The table lists the density, volume per atom and density of states near the Fermi level of 11 crystals of three elements, calculated with OFR2 in VASP.

| crystal | density (g/cm³) | volume per atom (Å³) | DOS within 0.2 eV of the Fermi level (states/eV per atom) |
|---|---|---|---|
| BaMgAl3 (I-4m2) | 3.272 | 24.6 | 0.36 |
| TiAl5Co (P4/mmm) | 3.838 | 14.9 | 0.38 |
| Sr3GaO (Pm-3m) | 4.400 | 26.3 | 0.96 |
| Cr2Al2C3 (C2/m) | 4.429 | 10.4 | 0.50 |
| Sc3Sb2S (P-3m1) | 5.130 | 22.1 | 0.34 |
| Zr2TiAl (P4/mmm) | 5.465 | 19.5 | 1.06 |
| Zn3SnO (Pm-3m) | 7.099 | 15.5 | 0.40 |
| AlGa2Co2 (P-3m1) | 7.181 | 13.1 | 0.79 |
| NiTeSe (P3m1) | 7.419 | 19.8 | 0.47 |
| Cd3SnO (Pm-3m) | 7.858 | 19.9 | 0.38 |
| MnAu2Sn (Heusler) | 13.008 | 18.1 | 0.28 |

Sorting by density of states near the Fermi level gives no clear ordering of the volume per atom. For the 3 crystals that contain tin, the mean density of states near the Fermi level is 0.35 states/eV per atom, compared with 0.61 states/eV per atom for the others.